Minimum direct gaps of crystals that contain oxygen

Logged here are 6 crystals that contain oxygen with their minimum direct gaps, computed at the PW91 level using GPAW 26.7.0. Before these calculations, all structures were relaxed with PBEsol. Mean atomic masses are worked out from the formulae alone and are not part of the computed results.

```
crystal    structure  mean atomic mass (u)  minimum direct gap (eV)
Li2MgC2O6        R-3                 14.38                     5.29
ZrZnO3           R3c                 40.92                     3.82
TaNb2VO10        P-4                 41.26                     2.17
Zr2HfTiO8       Cmm2                 44.73                     2.69
ZrAl2PbO6       Imm2                 44.84                     3.14
ZrHf3O8        P-42m                 62.89                     4.51
```

Mean atomic mass and minimum direct gap do not appear to be connected in any clear way across these crystals. Minimum direct gap runs from 2.17 eV for TaNb2VO10 up to 5.29 eV for Li2MgC2O6.